The values below are calculated, not measured. They give the band gaps of 17 crystals that contain oxygen, from PW91 runs in GPAW. The atomic positions and cells had been relaxed with PBE before these runs. Note one point about the mean atomic mass. It is taken from the formula, not calculated.

| crystal | structure | band gap (eV) | mean atomic mass (u) |
|---|---|---|---|
| BiFeO3 | R3c | 0.0 | 63 |
| Ta3NbO8 | P2/m | 0.0 | 64 |
| InCuO2 | P4mm | 0.0 | 53 |
| CsInSO | Pmm2 | 0.3 | 74 |
| La2AlFeO6 | R-3 | 0.4 | 46 |
| InCuO2 | Pna2_1 | 0.5 | 53 |
| Al2In2CdHgO8 | Pm | 0.5 | 52 |
| ScNbN2O | Cmmm | 1.2 | 36 |
| ZrHfGe2O6 | P4/mmm | 1.4 | 51 |
| AlGa2InO6 | Cm | 1.7 | 38 |
| In2Ge2O7 | C2/m | 1.8 | 44 |
| Zn2Al3InO8 | Cm | 2.1 | 32 |
| Li2ZnO2 | P2_1/c | 2.3 | 22 |
| LiHf2BiO6 | C2/m | 3.2 | 67 |
| SiGeN2O | P1 | 3.5 | 29 |
| ScGaO3 | R3c | 3.6 | 33 |
| BaSr2MgSi2O8 | P-3m1 | 4.8 | 37 |

The table shows a trend. When the mean atomic mass is higher, the band gap is mostly smaller. Compare LiHf2BiO6 and La2AlFeO6: mean atomic mass 67 u and 46 u, band gap 3.2 eV and 0.4 eV. Here the crystal with the higher mean atomic mass has the larger band gap, against the trend.